For 9 films that contain aluminium, we collect here the mean nearest-neighbour distance and minimum direct gap as calculated with PBE using Quantum ESPRESSO.

| crystal | crystal structure | film | mean nearest-neighbour distance (Å) | minimum direct gap (eV) |
|---|---|---|---|---|
| AlIn3P4(010) | Cm | 8.3 Å | 2.4580 | 1.5 |
| Al5As4P(11-20) | R3m | 6.0 Å | 2.4320 | 0.4 |
| Sc2AlInN4(11-20) | P3m1 | 5.2 Å | 1.9798 | 1.2 |
| AlInHgO4(11-20) | R3m | 6.7 Å | 1.9340 | 1.2 |
| AlN(0001) | P6_3/mmc | 10.4 Å | 1.9151 | 3.4 |
| LiAlO2(11-20) | R-3m | 7.1 Å | 1.8804 | 3.3 |
| ScAl3N4(010) | Cm | 6.5 Å | 1.8626 | 2.5 |
| NbAlO4(100) | C2/m | 5.8 Å | 1.8562 | 3.8 |
| TaAlO4(010) | Pbcn | 5.7 Å | 1.8095 | 4.5 |

Of all entries, TaAlO4(010) shows the largest minimum direct gap, 4.5 eV, and Al5As4P(11-20) the smallest, 0.4 eV. In this set the minimum direct gap and the mean nearest-neighbour distance pull in opposite directions: where the minimum direct gap is larger, the mean nearest-neighbour distance is mostly smaller. Not every crystal follows this pattern. Compare AlN(0001) and ScAl3N4(010), whose minimum direct gap values are 3.4 eV and 2.5 eV, respectively. Although the minimum direct gap of AlN(0001) is larger, its mean nearest-neighbour distance (1.9151 Å) is larger than that of ScAl3N4(010) (1.8626 Å). Splitting the table helps here: the 3 crystals that contain indium average 1.3 eV in minimum direct gap, the remaining ones 3.0 eV.